The table lists work function and density of states near the Fermi level for 8 films with (001) faces. All values were calculated with optB88-vdW in VASP. The geometries used here were relaxed with PBEsol first.

<table>
<tr><th>crystal</th><th>crystal structure</th><th>film</th><th>work function (eV)</th><th>DOS within 0.2 eV of the Fermi level (states/eV per atom)</th></tr>
<tr><td>Fe(001)</td><td>bcc</td><td>5.6 Å</td><td>4.317</td><td>1.556</td></tr>
<tr><td>TiSi(001)</td><td>Pnma</td><td>12.4 Å</td><td>4.290</td><td>0.797</td></tr>
<tr><td>WMo2(001)</td><td>Fmmm</td><td>20.0 Å</td><td>4.803</td><td>0.713</td></tr>
<tr><td>NiGe(001)</td><td>Pnma</td><td>5.7 Å</td><td>4.569</td><td>0.503</td></tr>
<tr><td>ZrN(001)</td><td>rock salt</td><td>4.6 Å</td><td>3.059</td><td>0.482</td></tr>
<tr><td>GeSb(001)</td><td>rock salt</td><td>11.4 Å</td><td>4.790</td><td>0.459</td></tr>
<tr><td>CoP(001)</td><td>–</td><td>11 Å, P at the surface</td><td>5.268</td><td>0.416</td></tr>
<tr><td>TaC(001)</td><td>–</td><td>11 Å, Ta at the surface</td><td>3.889</td><td>0.367</td></tr>
</table>

The density of states near the Fermi level ranges from 0.367 states/eV per atom for TaC(001) to 1.556 states/eV per atom for Fe(001). The work function and the density of states near the Fermi level show no clear relation in this table. Consider Fe(001) and TiSi(001). Their work function is almost equal, at 4.317 eV and 4.290 eV. Their density of states near the Fermi level is not, at 1.556 states/eV per atom and 0.797 states/eV per atom.